Table of longitudinal speed of sound, band gap and mean nearest-neighbour distance for crystals that contain aluminium

Below are 11 crystals that contain aluminium. Their longitudinal speed of sound, band gap and mean nearest-neighbour distance were computed at the PBE level with VASP.

```
crystal      structure  longitudinal speed of sound (km/s)  band gap (eV)  mean nearest-neighbour distance (Å)
YAl2GaO6            R3                                 7.6          4.051                                 1.95
ScAl2InN4          I-4                                 7.6          2.445                                 1.97
LaLuAl2O6        I-42m                                 6.9          3.908                                 2.00
Al2GaAsN2         Imm2                                 6.9          0.000                                 2.02
AlB3As4          P-43m                                 6.8          0.828                                 2.18
NbAlCo2         P4/mmm                                 6.4          0.000                                 2.52
Al3Rh2Ir         P-3m1                                 5.9          0.000                                 2.60
Al3Rh       Cu3Au type                                 6.1          0.000                                 2.74
AlGaIn2Sb4       P-4m2                                 3.8          0.000                                 2.75
LiAl3           I4/mmm                                 7.0          0.000                                 2.85
LuAl3       Cu3Au type                                 5.3          0.000                                 2.96
```

Compare Al3Rh and AlGaIn2Sb4. Their mean nearest-neighbour distances are nearly equal, 2.74 Å and 2.75 Å. Their longitudinal speeds of sound differ clearly, 6.1 km/s against 3.8 km/s. There is a general trend between the mean nearest-neighbour distance and the longitudinal speed of sound. It is not strict, but a larger mean nearest-neighbour distance mostly means a lower longitudinal speed of sound. An example against the trend is LiAl3 compared with NbAlCo2. With 2.85 Å against 2.52 Å, LiAl3 has the larger mean nearest-neighbour distance. Its longitudinal speed of sound, however, is higher: 7.0 km/s against 6.4 km/s.